The following table gives density of states near the Fermi level and work function for 10 films with (10-10) faces. The values were obtained with PBEsol, as implemented in VASP 6.6.1. All calculations start from structures relaxed with PBE.

```
crystal,crystal structure,film,DOS within 0.2 eV of the Fermi level (states/eV per atom),work function (eV)
Ti3CN2(10-10),P-3m1,10.5 Å,0.41,3.894
Al6CuPt2(10-10),P-3m1,7.2 Å,0.44,4.426
TaMoN2(10-10),P-3m1,7.5 Å,0.46,4.457
TaW2N3(10-10),P-62c,8.7 Å,0.52,4.453
PtSn3Te8(10-10),P-3m1,11.1 Å,0.63,4.944
K(10-10),P6_3/mmc,12.2 Å,0.80,2.369
TaW2(10-10),P-3m1,7.9 Å,0.98,4.372
Fe2Ni(10-10),P-3m1,14.0 Å,1.15,4.361
Ti(10-10),P6/mmm,10.6 Å,1.33,3.559
Ti4Ta(10-10),–,"13 Å, Ta at the surface",1.43,4.727
```

A plot of the density of states near the Fermi level against the work function would show no clear trend for this set. Al6CuPt2(10-10) and TaW2(10-10) have almost the same work function (4.426 eV and 4.372 eV) but clearly different density of states near the Fermi level (0.44 states/eV per atom and 0.98 states/eV per atom). Of the crystals listed, PtSn3Te8(10-10) has the largest work function (4.944 eV) and K(10-10) the smallest (2.369 eV).